# Calculated density of states near the Fermi level, mean nearest-neighbour distance and degree of spin polarisation near the Fermi level for crystals that contain cobalt

This file covers 10 crystals that contain cobalt. Their density of states near the Fermi level, mean nearest-neighbour distance and degree of spin polarisation near the Fermi level are results of calculations with PBEsol in the unnamed plane-wave code, not measured values.

<table>
<tr><th>crystal</th><th>structure</th><th>DOS within 0.2 eV of the Fermi level (states/eV per atom)</th><th>mean nearest-neighbour distance (Å)</th><th>degree of spin polarisation (%)</th></tr>
<tr><td>Li2Co3Ni3C2</td><td>P-4m2</td><td>0.734</td><td>1.99</td><td>58.6</td></tr>
<tr><td>MgCd2CoO4</td><td>P3m1</td><td>0.252</td><td>2.02</td><td>85.8</td></tr>
<tr><td>La2Co2Se2O3</td><td>I4/mmm</td><td>0.552</td><td>2.29</td><td>26.7</td></tr>
<tr><td>Co3RuSi3Ge</td><td>R3</td><td>0.608</td><td>2.33</td><td>40.9</td></tr>
<tr><td>AlCo3Ni4</td><td>P2/m</td><td>1.186</td><td>2.41</td><td>66.2</td></tr>
<tr><td>MnFeCo4Ni2</td><td>P3m1</td><td>1.143</td><td>2.42</td><td>27.8</td></tr>
<tr><td>MnCo3</td><td>P4/mmm</td><td>1.216</td><td>2.42</td><td>24.8</td></tr>
<tr><td>MnFe4Co3</td><td>Im-3m</td><td>0.708</td><td>2.43</td><td>19.0</td></tr>
<tr><td>ThCo5</td><td>P6/mmm</td><td>1.503</td><td>2.49</td><td>69.1</td></tr>
<tr><td>CoRh</td><td>R-3m</td><td>1.274</td><td>2.49</td><td>12.9</td></tr>
</table>

The density of states near the Fermi level and the mean nearest-neighbour distance broadly increase together: where the density of states near the Fermi level is higher, the mean nearest-neighbour distance is usually larger. The tendency does not hold for AlCo3Ni4 and MnFe4Co3. Although the density of states near the Fermi level of AlCo3Ni4 is higher (1.186 states/eV per atom compared with 0.708 states/eV per atom), its mean nearest-neighbour distance, 2.41 Å, is smaller than that of MnFe4Co3, 2.43 Å. A second departure from the tendency appears in the comparison of Li2Co3Ni3C2 with La2Co2Se2O3. Here Li2Co3Ni3C2 has the higher density of states near the Fermi level (0.734 states/eV per atom versus 0.552 states/eV per atom), whereas its mean nearest-neighbour distance, 1.99 Å, is smaller than the 2.29 Å computed for La2Co2Se2O3. ThCo5 shows the highest density of states near the Fermi level in the set, 1.503 states/eV per atom, while MgCd2CoO4 shows the lowest, 0.252 states/eV per atom.